### Crystals of space group I-42d: computed elastic constant C33 and c-axis lattice thermal conductivity at 300 K

Calculations with PBEsol in the unnamed code were carried out for 11 crystals of space group I-42d, and the resulting elastic constant C33 and c-axis lattice thermal conductivity at 300 K are collected in the table.

| crystal | C33 (GPa) | c-axis lattice thermal conductivity at 300 K (W/(m K)) |
|---|---|---|
| In2BiAs | 61 | 3.72 |
| CdPbAs2 | 66 | 6.91 |
| Hg2SeS | 66 | 1.05 |
| GaAgSe2 | 71 | 1.20 |
| CdSnAs2 | 74 | 7.94 |
| CdPbP2 | 78 | 15.77 |
| InCuSe2 | 82 | 7.95 |
| In2AsP | 86 | 35.08 |
| CdSiAs2 | 87 | 6.28 |
| ZnGeAs2 | 104 | 18.39 |
| ZnBeS2 | 125 | 20.56 |

C-axis lattice thermal conductivity at 300 K and elastic constant C33 follow each other loosely: the crystals with a higher c-axis lattice thermal conductivity at 300 K are mostly those with a higher elastic constant C33. Exceptions exist, such as CdPbP2 compared with CdSiAs2. The c-axis lattice thermal conductivity at 300 K of CdPbP2 (15.77 W/(m K)) is higher than that of CdSiAs2 (6.28 W/(m K)), but its elastic constant C33 (78 GPa) is lower than 87 GPa. This is also observed for In2AsP and ZnGeAs2. Here, In2AsP is found to have the higher c-axis lattice thermal conductivity at 300 K of the two (35.08 W/(m K), against 18.39 W/(m K) for ZnGeAs2), but an elastic constant C33 of 86 GPa, which is lower than the 104 GPa of ZnGeAs2. The lowest elastic constant C33 is obtained for In2BiAs (61 GPa) and the highest elastic constant C33 for ZnBeS2 (125 GPa).